The following table holds the change in volume per atom, maximum gap near the Fermi level and distance to the site's neighbours of 7 point defects in crystals that contain tellurium. Each value was obtained from an r2SCAN+rVV10 calculation in the unnamed code.

```json
[
  {"crystal": "CdTe", "crystal structure": "wurtzite", "defect": "12.5% Ge", "change in volume (%)": -2.765, "max. gap near the Fermi level (eV)": 0.81, "mean distance to neighbours (Å)": 2.630},
  {"crystal": "Ge4SnTe4S", "crystal structure": "R3m", "defect": "25% Br", "change in volume (%)": -2.462, "max. gap near the Fermi level (eV)": 0.43, "mean distance to neighbours (Å)": 2.989},
  {"crystal": "BiSb5Te6Se3", "crystal structure": "Cm", "defect": "Zn-doped, cell of 30 atoms", "change in volume (%)": -1.672, "max. gap near the Fermi level (eV)": 0.49, "mean distance to neighbours (Å)": 2.935},
  {"crystal": "SiBi4Te7", "crystal structure": "P-3m1", "defect": "6.25% Pb", "change in volume (%)": -0.812, "max. gap near the Fermi level (eV)": 0.56, "mean distance to neighbours (Å)": 3.186},
  {"crystal": "Bi4Sb2Te9", "crystal structure": "C2/m", "defect": "Sn-doped, cell of 30 atoms", "change in volume (%)": -0.572, "max. gap near the Fermi level (eV)": 0.39, "mean distance to neighbours (Å)": 3.103},
  {"crystal": "MoTeS", "crystal structure": "R3m", "defect": "8.33% As", "change in volume (%)": -0.518, "max. gap near the Fermi level (eV)": 0.43, "mean distance to neighbours (Å)": 2.540},
  {"crystal": "Mo4Te5S3", "crystal structure": "Cm", "defect": "Cl-doped, cell of 24 atoms", "change in volume (%)": 0.480, "max. gap near the Fermi level (eV)": 0.25, "mean distance to neighbours (Å)": 2.527}
]
```

As a rule, a larger change in volume per atom goes with a smaller maximum gap near the Fermi level, though the rule need not hold for every pair. One exception is SiBi4Te7 with 6.25% Pb. Its change in volume per atom of -0.812 % exceeds the -2.462 % of Ge4SnTe4S with 25% Br, but its maximum gap near the Fermi level (0.56 eV) is larger than that of Ge4SnTe4S with 25% Br (0.43 eV). At 0.81 eV, the maximum gap near the Fermi level of CdTe with 12.5% Ge is the largest in the table. At the other end stands Cl-doped Mo4Te5S3, with 0.25 eV. For the 3 crystals that contain sulfur, the mean maximum gap near the Fermi level is 0.37 eV. It is 0.56 eV for all other crystals.